**Computed density and mean nearest-neighbour distance of crystals that contain antimony**

For 8 crystals that contain antimony, the table gives the density and mean nearest-neighbour distance. The values come from calculations with PBE, carried out in CP2K.

| crystal | structure | density (g/cm³) | mean nearest-neighbour distance (Å) |
|---|---|---|---|
| AlSb | P4/mmm | 5.007 | 2.88 |
| Zn3Sb2 | Pn-3m | 5.585 | 2.77 |
| AlIn2Sb2P | Imm2 | 4.766 | 2.67 |
| AlGaIn2Sb2As2 | Pmm2 | 4.975 | 2.63 |
| TiCoSb | half-Heusler | 7.339 | 2.56 |
| Al3In2SbAs4 | Cm | 4.463 | 2.54 |
| AlB2SbP2 | P3m1 | 3.759 | 2.14 |
| B6SbP2N3 | P31m | 4.074 | 1.74 |

The mean nearest-neighbour distance is largest for AlSb (2.88 Å). It is smallest for B6SbP2N3 (1.74 Å). Where the mean nearest-neighbour distance is larger, the density is usually higher too. One exception is AlSb. Its mean nearest-neighbour distance of 2.88 Å exceeds the 2.56 Å of TiCoSb, but its density (5.007 g/cm³) is lower than that of TiCoSb (7.339 g/cm³).

PBE tends to overestimate volumes slightly. It therefore tends to underestimate densities slightly.